For 13 crystals that contain nickel, the table gives the Fermi velocity, maximum atomic spin moment and degree of spin polarisation near the Fermi level that VASP yields at the r2SCAN+rVV10 level. Before these calculations, we relax the crystal structures with PBEsol. The mean atomic mass does not come from the calculations but follows from the formula.

```
crystal  structure  mean Fermi velocity (×10⁵ m/s)  max. spin moment of an atom (μB)  degree of spin polarisation (%)  mean atomic mass (u)
CoNiPt2         Cm                            3.35                               2.1                               67                 126.9
NiPd2Pt       Pmm2                            3.21                               1.0                               59                 116.7
Ni2PdPt       R-3m                            4.88                               1.0                               51                 104.7
CoNiPt        P3m1                            3.79                               2.0                               69                 104.2
CoNi2Pt       Pmmm                            3.19                               2.0                               67                  92.8
CoNi2Pt       R-3m                            3.52                               2.0                               72                  92.8
FeNi2Pt       Pmmm                            3.34                               3.1                               58                  92.1
FeNi2Pt       R-3m                            3.52                               3.0                               69                  92.1
Fe2NiPt       Pmmm                            4.80                               3.0                               50                  91.4
MnNi2Sn    Heusler                            5.74                               3.8                               23                  72.8
MnFeNi        I4mm                            3.46                               3.1                               21                  56.5
CoNiSi2       Pmm2                            5.32                               0.5                               26                  43.4
FeNiB2        Amm2                            4.60                               1.6                               16                  34.0
```

The table places MnNi2Sn at the top in maximum atomic spin moment, with 3.8 μB, and CoNiSi2 at the bottom, with 0.5 μB. Sorting by the mean atomic mass leaves the maximum atomic spin moment without any clear pattern.